# Calculated elastic constant C44, shear modulus, elastic constant C12 and maximum zone-centre phonon frequency without LO shift for crystals of four elements

Below are the elastic constant C44, shear modulus, elastic constant C12 and maximum zone-centre phonon frequency without LO shift of 12 crystals of four elements. Each value was computed with SevenNet-0 in SevenNet.

| crystal | structure | C44 (GPa) | shear modulus (GPa) | C12 (GPa) | max. phonon at Γ, no LO shift (cm⁻¹) |
|---|---|---|---|---|---|
| SrZrRu2O6 | Fm-3m | 13.2 | 23.5 | 168.0 | 710.4 |
| Ba2AuPtAs2 | P-6m2 | 17.5 | 19.2 | 62.3 | 140.5 |
| Mg2Zn3Se2S3 | R3m | 20.0 | 23.6 | 45.4 | 311.0 |
| BaPbSeS | R3m | 21.0 | 14.5 | 34.1 | 189.4 |
| SrEuNF | R3m | 27.0 | 31.7 | 40.1 | 369.6 |
| Ti2CoRuSb2 | R3m | 32.1 | 28.1 | 106.7 | 183.0 |
| CoNiMoSi6 | P3m1 | 44.0 | 25.7 | 155.4 | 455.8 |
| Ca6SeSO4 | P-3m1 | 51.1 | 43.4 | 55.0 | 392.4 |
| Mg2HfTiO6 | P4/mmm | 51.5 | 71.8 | 173.2 | 919.9 |
| Ba3CdSb2O9 | P-3m1 | 54.5 | 59.3 | 70.5 | 708.2 |
| TiAl2BiO6 | R3 | 62.1 | 67.8 | 135.8 | 676.0 |
| NbMnAlCo | F-43m | 75.9 | 57.4 | 163.0 | 280.7 |

The elastic constant C44 ranges from 13.2 GPa for SrZrRu2O6 to 75.9 GPa for NbMnAlCo. With some exceptions, the crystals with higher shear moduli are also those with higher elastic constants C44. Compare Mg2HfTiO6 (shear modulus 71.8 GPa, elastic constant C44 51.5 GPa) with NbMnAlCo (shear modulus 57.4 GPa, elastic constant C44 75.9 GPa). The shear modulus is higher for Mg2HfTiO6, but the elastic constant C44 is lower, contrary to the tendency.